The Young's modulus and maximum zone-centre phonon frequency without LO shift of the 8 crystals that contain cadmium in the following table are calculated values, obtained with SevenNet-0 as implemented in SevenNet.

| crystal | Young's modulus (GPa) | max. phonon at Γ, no LO shift (cm⁻¹) |
|---|---|---|
| In2Cd3O6 (R3m) | 67.2 | 513.7 |
| CdCo2Si (P4/mmm) | 154.9 | 290.3 |
| MgZn2CdO4 (P-42m) | 92.6 | 493.0 |
| ZnCdHg2Te4 (Pmm2) | 29.3 | 153.6 |
| ZnCdGeO4 (Imma) | 131.2 | 594.6 |
| Cd7HgS8 (Cm) | 36.5 | 276.2 |
| Cd2SeS (P-4m2) | 38.2 | 230.8 |
| Be3CdTe2S2 (Cmm2) | 57.0 | 486.5 |

The maximum zone-centre phonon frequency without LO shift ranges from 153.6 cm⁻¹ for ZnCdHg2Te4 up to 594.6 cm⁻¹ for ZnCdGeO4. In general, a higher Young's modulus goes along with a higher maximum zone-centre phonon frequency without LO shift in this set. CdCo2Si and In2Cd3O6 go against this: CdCo2Si has the higher Young's modulus of the two (154.9 GPa against 67.2 GPa), yet its maximum zone-centre phonon frequency without LO shift is lower (290.3 cm⁻¹ against 513.7 cm⁻¹). Taken separately, the 3 crystals that contain oxygen average 533.8 cm⁻¹ in maximum zone-centre phonon frequency without LO shift, and the rest average 287.5 cm⁻¹.